# Computed Drude plasma energy and basal-plane product of resistivity and mean free path of crystals that contain ruthenium

The table lists Drude plasma energy and basal-plane product of resistivity and mean free path for 15 crystals that contain ruthenium. We compute every value with r2SCAN, running the unnamed code.

| crystal | Drude plasma energy (eV) | basal-plane product of resistivity and mean free path (×10⁻¹⁶ Ω m²) |
|---|---|---|
| TiTa3Ru2 (P4/mmm) | 3.592 | 14.65 |
| Cu2AgRu (P4/mmm) | 5.606 | 14.36 |
| HfRuN (P3m1) | 4.471 | 13.92 |
| RuMoGe (P-6m2) | 4.855 | 13.11 |
| VRuGe (P-6m2) | 5.198 | 12.07 |
| Ta3Ru2W (P4/mmm) | 3.878 | 11.20 |
| AlRu (P3m1) | 4.156 | 10.78 |
| TiAl2Ru3 (P-3m1) | 4.634 | 10.40 |
| TiTaRhRu (P4mm) | 5.233 | 9.31 |
| Nb2CuRu (P4/mmm) | 4.760 | 8.68 |
| Ta2CuRu (I4/mmm) | 5.741 | 8.40 |
| Al4CuRu (I422) | 5.921 | 7.90 |
| NbRuMo2 (P4/mmm) | 5.853 | 7.47 |
| Ru5Mo (P-6m2) | 7.263 | 5.49 |
| IrRu (WC type) | 8.243 | 5.10 |

If we scan the basal-plane product of resistivity and mean free path column, TiTa3Ru2 comes out on top and IrRu ends up at the bottom. If we compare any two crystals, the one with the larger basal-plane product of resistivity and mean free path most often has the lower Drude plasma energy. Take Cu2AgRu and AlRu. The basal-plane product of resistivity and mean free path of Cu2AgRu is larger, 14.36 ×10⁻¹⁶ Ω m² against 10.78 ×10⁻¹⁶ Ω m², but its Drude plasma energy, 5.606 eV, is higher than that of AlRu, 4.156 eV. Another pair that doesn't fit is VRuGe and TiAl2Ru3. If you put their numbers side by side, the basal-plane product of resistivity and mean free path is 12.07 ×10⁻¹⁶ Ω m² for VRuGe and 10.40 ×10⁻¹⁶ Ω m² for TiAl2Ru3, so VRuGe has the larger basal-plane product of resistivity and mean free path. The Drude plasma energy, though, is 5.198 eV for VRuGe and 4.634 eV for TiAl2Ru3, which makes it higher for VRuGe.